## Computed band gap, electron affinity and ionisation energy of films with (110) faces

The table lists the band gap, electron affinity and ionisation energy of 7 films with (110) faces, which we calculate with PBE in CP2K 2026.2. Before these calculations, we relax the crystal structures with LDA.

\begin{tabular}{lrrrrr}
\hline
crystal & crystal structure & film & band gap (eV) & electron affinity (eV) & ionisation energy (eV) \\
\hline
TiO2(110) & P4\_2/mnm & 16.1 Å & 1.729 & 5.541 & 7.270 \\
AgGaS2(110) & I-42d & 5.9 Å & 1.736 & 4.174 & 5.910 \\
Ga2S3(110) & Imm2 & 13.7 Å & 2.308 & 4.088 & 6.395 \\
Ge(110) & Ia-3 & 7.3 Å, H-capped & 0.632 & 3.829 & 4.462 \\
InSb(110) & zinc blende & 13.7 Å & 0.641 & 3.793 & 4.434 \\
ZnSe(110) & zinc blende & 5.9 Å & 1.903 & 3.647 & 5.550 \\
ZrSiO4(110) & I4\_1/amd & 9.3 Å & 4.394 & 3.422 & 7.817 \\
\hline
\end{tabular}

The ionisation energy ranges from 4.434 eV for InSb(110) to 7.817 eV for ZrSiO4(110). Where the band gap is larger, the ionisation energy is usually higher too. One exception involves ZnSe(110) and TiO2(110). The band gap of ZnSe(110) is larger (1.903 eV against 1.729 eV), but its ionisation energy is lower (5.550 eV against 7.270 eV).